**Point defects in crystals that contain iron and their density of states near the Fermi level and maximum atomic spin moment**

The table lists 10 point defects in crystals that contain iron. For each, it gives the density of states near the Fermi level and maximum atomic spin moment. All values were calculated with WC in Quantum ESPRESSO 7.5. The structures came from an earlier relaxation. That relaxation used PBEsol.

| crystal | crystal structure | defect | DOS within 0.4 eV of the Fermi level (states/eV per atom) | max. spin moment of an atom (μB) |
|---|---|---|---|---|
| Fe2CoPt | P-6m2 | 25% Al | 1.12 | 2.6 |
| FePd3 | Cu3Au type | 25% Ni | 1.10 | 3.3 |
| FeCo2Ni | P4/mmm | 25% Al | 1.00 | 2.6 |
| Fe2Ni3Pt3 | P4mm | 16.7% Au | 0.94 | 3.1 |
| Fe6CoPt | P4/mmm | 16.7% Mn | 0.93 | 2.7 |
| Fe3CoNi8 | Pmmm | 12.5% Al | 0.90 | 2.8 |
| Fe7Co | Im-3m | Co vacancy, cell of 31 atoms | 0.85 | 2.4 |
| Fe3Co | P4/mmm | 25% Mn | 0.84 | 2.4 |
| Fe3Co2Ni7 | Pmm2 | 14.3% Pt | 0.82 | 2.9 |
| FeNi3 | P4/mmm | 25% Ga, +2.4% biaxial strain in the (001) plane | 0.81 | 2.8 |

Split the table into two groups. The 7 crystals that contain cobalt have a mean maximum atomic spin moment of 2.6 μB. The rest average 3.1 μB. Compare the maximum atomic spin moment with the density of states near the Fermi level. No clear pattern appears.